Here the calculated effective electron mass and effective hole mass are shown for 8 crystals that contain arsenic. The values come from RPBE+D3 calculations carried out in GPAW. The calculations start from structures that were relaxed earlier with PBEsol. Unlike the other columns, the mean atomic mass needs no calculation, since it is fixed by the formula alone.

| crystal | mean atomic mass (u) | electron mass (mₑ) | hole mass (mₑ) |
|---|---|---|---|
| Al3Ga2In3As6P2 (Pm) | 67.3 | 0.1 | 0.174 |
| AlGa2As3 (I-4m2) | 65.2 | 0.1 | 0.146 |
| Al4SbAs3 (Cm) | 56.8 | 0.1 | 0.275 |
| Al2Ga2SbAsP2 (P-4) | 56.5 | 0.2 | 0.216 |
| Al2Ga2SbAsP2 (C2) | 56.5 | 0.2 | 0.247 |
| BAs (wurtzite) | 42.9 | 0.3 | 0.294 |
| Al2AsP (Pm) | 40.0 | 0.3 | 0.301 |
| AlBAsN (R3m) | 31.7 | 0.4 | 0.308 |

As a general tendency, the effective hole mass and the mean atomic mass move in opposite directions: crystals whose effective hole mass is larger usually have a lower mean atomic mass. Al2Ga2SbAsP2 (P-4) and Al4SbAs3 are one counterexample. The effective hole mass of Al4SbAs3 (0.275 mₑ) is larger than that of Al2Ga2SbAsP2 (P-4) (0.216 mₑ), but the mean atomic mass of Al4SbAs3 (56.8 u) is higher than that of Al2Ga2SbAsP2 (P-4) (56.5 u). The largest effective hole mass in the table belongs to AlBAsN (0.308 mₑ), and the smallest to AlGa2As3 (0.146 mₑ). The 4 crystals that contain gallium have a mean effective hole mass of 0.196 mₑ, against 0.294 mₑ for the rest.